**Young's modulus, Poisson's ratio and Debye temperature of crystals that contain oxygen**

The table below gives the Young's modulus, Poisson's ratio and Debye temperature of 12 crystals that contain oxygen, calculated with MACE-MPA-0 in MACE 0.3.16.

```
crystal	Young's modulus (GPa)	Poisson's ratio	elastic Debye temperature (K)
HfSi2Ge4SnO16 (C2/m)	317.56	0.254	691.83
LiAlO2 (R-3m)	259.19	0.227	921.88
TiSnPb2O6 (P4/mmm)	207.70	0.285	432.87
TiNi2O4 (spinel)	191.75	0.310	573.47
La3Lu4YO12 (Pm)	176.99	0.295	397.76
TaBi2SbO8 (Immm)	158.31	0.323	372.49
BaNb2PbO6 (Fm-3m)	152.26	0.348	383.71
SrRu2PbO6 (Amm2)	133.70	0.319	365.16
CaMgPt3O8 (R3m)	105.29	0.352	320.70
Mg3HgO4 (Cm)	87.88	0.344	352.67
Zn3TeO2 (Cmc2_1)	73.43	0.352	280.15
Pd4Se3O (I-42m)	40.14	0.411	175.31
```

On the whole, the Young's modulus and the Debye temperature rise together: a higher Young's modulus mostly goes with a higher Debye temperature. One exception is HfSi2Ge4SnO16. Its Young's modulus of 317.56 GPa is higher than the 259.19 GPa of LiAlO2, but its Debye temperature, 691.83 K, is lower than that of LiAlO2, 921.88 K.